Comparison of crystals of space group Pm-3m by volume per atom and longitudinal speed of sound

The volume per atom and longitudinal speed of sound of 10 crystals of space group Pm-3m follow, all computed in the unnamed code with r2SCAN.

| crystal | volume per atom (Å³) | longitudinal speed of sound (km/s) |
|---|---|---|
| ZrV3N4 | 9.65 | 9.1 |
| Ti3NbC4 | 10.44 | 9.8 |
| WO | 11.62 | 5.8 |
| Zr4C3N | 12.81 | 8.5 |
| Ti3CdC | 15.06 | 7.1 |
| Mg3InC | 17.81 | 5.8 |
| Y3CuN | 21.23 | 5.0 |
| La3InN | 27.15 | 4.4 |
| Cd3PbTe4 | 29.75 | 3.3 |
| Y4BiSb3 | 30.31 | 4.3 |

- As a rule, where the longitudinal speed of sound is higher, the volume per atom is smaller.
- Compare Ti3CdC with WO: the longitudinal speed of sound of Ti3CdC is higher at 7.1 km/s (against 5.8 km/s), but its volume per atom of 15.06 Å³ is larger than the 11.62 Å³ of WO.
- The longitudinal speed of sound ranges from 3.3 km/s for Cd3PbTe4 to 9.8 km/s for Ti3NbC4.
- Splitting the table gives a mean longitudinal speed of sound of 7.8 km/s for the 4 crystals that contain carbon and 5.3 km/s for the rest.